The table below lists the calculated formation energy and effective electron mass of 20 crystals of space group Cm that contain phosphorus. All values were obtained with PBE in VASP.

```
crystal,formation energy (eV/atom),electron mass (mₑ)
GaInP2,-0.29,0.073
InP2N3,-0.20,0.278
Al2Ga2InAsP4,-0.44,0.115
Al3Ga2SbAs2P2,-0.39,0.107
YAl3PN3,-1.15,0.341
Al8In2Sb4AsP5,-0.32,0.135
Al2Ga4Sb2AsP3,-0.31,0.066
Al4Ga3As6P,-0.44,0.081
Ga5AsP4,-0.40,0.082
Al2Ga3As4P,-0.42,0.069
Ga8SbAsP6,-0.35,0.070
Ga8SbP7,-0.35,0.091
Cs4Sb3As2P,-0.41,0.695
Al3In2As3P2,-0.41,0.087
Al2Ga3InP6,-0.44,0.125
Y2In3BP6,-0.38,0.318
Ga8As7P,-0.35,0.020
Al7InP4N4,-0.69,0.222
GaB4P5,-0.29,0.310
Al2B4P5N,-0.39,0.387
```

- Across these crystals, knowing the effective electron mass says little about the formation energy.
- The formation energy ranges from -1.15 eV/atom for YAl3PN3 up to -0.20 eV/atom for InP2N3.
- For the 4 crystals that contain nitrogen, the mean formation energy comes to -0.61 eV/atom, against -0.37 eV/atom for all others.